# Calculated Fermi velocity, mean nearest-neighbour distance and density of states near the Fermi level across crystals that contain platinum

For 6 crystals that contain platinum, the Fermi velocity, mean nearest-neighbour distance and density of states near the Fermi level listed here were calculated with rMS-RPBEl, using VASP. The mean atomic mass is given by the chemical formula alone and was not calculated.

```
crystal  structure  mean atomic mass (u)  mean Fermi velocity (×10⁵ m/s)  mean nearest-neighbour distance (Å)  DOS within 0.2 eV of the Fermi level (states/eV per atom)
FeNiPt2     P4/mmm                126.17                            4.14                                2.643                                                      0.659
PtRu       WC type                148.07                            3.72                                2.705                                                      1.316
PtRh3       I4/mmm                125.95                            4.26                                2.703                                                      1.380
Pt3Mo       I4/mmm                170.30                            4.42                                2.731                                                      0.741
Ag3Pt       I4/mmm                129.67                            8.95                                2.847                                                      0.300
Pt3W        I4/mmm                192.27                            4.28                                2.739                                                      0.680
```

As a rule, the Fermi velocity tends to be higher where the mean nearest-neighbour distance is larger. An exception appears with PtRu and FeNiPt2. Although PtRu has the larger mean nearest-neighbour distance (2.705 Å against 2.643 Å), its Fermi velocity of 3.72 ×10⁵ m/s is lower than the 4.14 ×10⁵ m/s of FeNiPt2. The mean nearest-neighbour distance ranges from 2.643 Å for FeNiPt2 to 2.847 Å for Ag3Pt.